Calculated density of states near the Fermi level, degree of spin polarisation near the Fermi level and net spin moment per atom of crystals that contain nickel

The table lists the density of states near the Fermi level, degree of spin polarisation near the Fermi level and net spin moment per atom of 15 crystals that contain nickel. All values were calculated with rSCAN in VASP. The crystal structures had been relaxed with PBEsol before these calculations.

| crystal | structure | DOS within 0.2 eV of the Fermi level (states/eV per atom) | degree of spin polarisation (%) | net moment per atom (μB) |
|---|---|---|---|---|
| NiPt | Imm2 | 0.998 | 62.5 | 0.6 |
| Co5Ni2Pt3 | P4/mmm | 0.976 | 68.6 | 1.2 |
| FeCoNi2 | F-43m | 0.968 | 73.1 | 1.5 |
| Co3Ni3Pt2 | P4mm | 0.925 | 69.0 | 1.1 |
| FeCoNi2 | R3m | 0.913 | 69.8 | 1.6 |
| NiCu | Pmmn | 0.900 | 59.7 | 0.2 |
| MnNiRhSn | F-43m | 0.697 | 44.2 | 1.2 |
| Fe6CoNi2Pd | P4mm | 0.654 | 63.6 | 2.1 |
| Fe6CoNi2Pt | P4mm | 0.629 | 60.8 | 2.1 |
| In2Co2NiAu | P3m1 | 0.621 | 36.5 | 0.4 |
| MnNiP | P-62m | 0.611 | 11.2 | 0.9 |
| Fe4CoNi | Pm | 0.611 | 58.2 | 2.2 |
| CoNiSn | P3m1 | 0.552 | 29.6 | 0.4 |
| MnNi2Sn | Heusler | 0.503 | 23.0 | 1.1 |
| NiCu2Ag | R-3m | 0.478 | 26.4 | 0.1 |

NiPt has the highest density of states near the Fermi level of the table, 0.998 states/eV per atom. NiCu2Ag has the lowest, 0.478 states/eV per atom. Where the density of states near the Fermi level is higher, the degree of spin polarisation near the Fermi level is mostly higher too. NiPt does not fit this pattern when set beside FeCoNi2 (R3m). Its density of states near the Fermi level is higher, 0.998 states/eV per atom against 0.913 states/eV per atom. Its degree of spin polarisation near the Fermi level is lower, 62.5 % against 69.8 %. The density of states near the Fermi level is almost equal for In2Co2NiAu and MnNiP, at 0.621 states/eV per atom and 0.611 states/eV per atom. The degree of spin polarisation near the Fermi level is not. It is 36.5 % for In2Co2NiAu and 11.2 % for MnNiP.